The table below lists the substitution energy and maximum gap near the Fermi level I have calculated so far for 9 oxygen-doped crystals that contain fluorine, using PBE in VASP.

<table>
<tr><th>crystal</th><th>crystal structure</th><th>defect</th><th>substitution energy (eV)</th><th>max. gap near the Fermi level (eV)</th></tr>
<tr><td>Li6ClF5</td><td>P2/m</td><td>O-doped, cell of 24 atoms</td><td>3.99</td><td>5.25</td></tr>
<tr><td>MgF2</td><td>P4_2/mnm</td><td>O-doped, +1.5% biaxial strain in the (001) plane, cell of 24 atoms</td><td>3.87</td><td>4.53</td></tr>
<tr><td>Ca3PbF8</td><td>Pm-3m</td><td>O-doped, cell of 24 atoms</td><td>3.57</td><td>4.10</td></tr>
<tr><td>CaCuF4</td><td>I4/mcm</td><td>O-doped, cell of 24 atoms</td><td>3.11</td><td>3.21</td></tr>
<tr><td>KAuF4</td><td>I4/mcm</td><td>O-doped, cell of 24 atoms</td><td>2.76</td><td>0.94</td></tr>
<tr><td>Sc2H3F3</td><td>R32</td><td>O-doped, cell of 32 atoms</td><td>2.57</td><td>1.69</td></tr>
<tr><td>BaMgCl2F2</td><td>Cm</td><td>O-doped, cell of 24 atoms</td><td>1.79</td><td>3.26</td></tr>
<tr><td>CrF3</td><td>R-3c</td><td>O-doped, cell of 32 atoms</td><td>1.60</td><td>0.38</td></tr>
<tr><td>AsH4F</td><td>P6_3mc</td><td>O-doped, cell of 36 atoms</td><td>1.46</td><td>2.88</td></tr>
</table>

On the whole, a higher substitution energy is mostly found in the crystals whose maximum gap near the Fermi level is larger. I note an exception in O-doped BaMgCl2F2 compared with O-doped KAuF4: its maximum gap near the Fermi level is larger (3.26 eV versus 0.94 eV), while its substitution energy is lower (1.79 eV versus 2.76 eV). I find the largest maximum gap near the Fermi level for O-doped Li6ClF5, at 5.25 eV, and the smallest maximum gap near the Fermi level for O-doped CrF3, at 0.38 eV. Although O-doped CaCuF4 (3.21 eV) and O-doped BaMgCl2F2 (3.26 eV) are nearly equal in maximum gap near the Fermi level, they differ clearly in substitution energy, with 3.11 eV and 1.79 eV respectively.